### Minimum direct gap, mean nearest-neighbour distance and density for a set of crystals of space group Imm2 that contain sulfur

Values of minimum direct gap, mean nearest-neighbour distance and density for 10 crystals of space group Imm2 that contain sulfur are given below. They were calculated with GPAW 26.7.0 at the LDA level.

| crystal | minimum direct gap (eV) | mean nearest-neighbour distance (Å) | density (g/cm³) |
|---|---|---|---|
| Ga2S3 | 1.4 | 2.25 | 3.80 |
| Zn2CdS3 | 1.6 | 2.32 | 4.68 |
| Na2Bi2Se3S | 0.6 | 2.84 | 6.28 |
| MgZn2S3 | 2.5 | 2.31 | 3.55 |
| ZnCdHgS3 | 0.6 | 2.40 | 5.93 |
| Zn2HgS3 | 0.9 | 2.32 | 5.83 |
| Zn2BeS3 | 3.0 | 2.15 | 3.88 |
| Zn3SeS2 | 1.8 | 2.31 | 4.84 |
| Li2Bi2Se3S | 0.6 | 2.74 | 6.50 |
| Pb4Se3S | 0.9 | 2.89 | 6.95 |

Pb4Se3S and Zn2BeS3 mark the two ends of the mean nearest-neighbour distance range. The value is 2.89 Å for Pb4Se3S and 2.15 Å for Zn2BeS3. A larger mean nearest-neighbour distance tends to go with a higher density. This is a tendency, not a strict rule.

MgZn2S3 and Zn2BeS3 go against this tendency. MgZn2S3 has the larger mean nearest-neighbour distance of the two (2.31 Å against 2.15 Å). Yet its density is lower: 3.55 g/cm³ against 3.88 g/cm³. With 2.31 Å and 2.32 Å, the mean nearest-neighbour distances of MgZn2S3 and Zn2HgS3 nearly match. Their densities, 3.55 g/cm³ and 5.83 g/cm³, do not.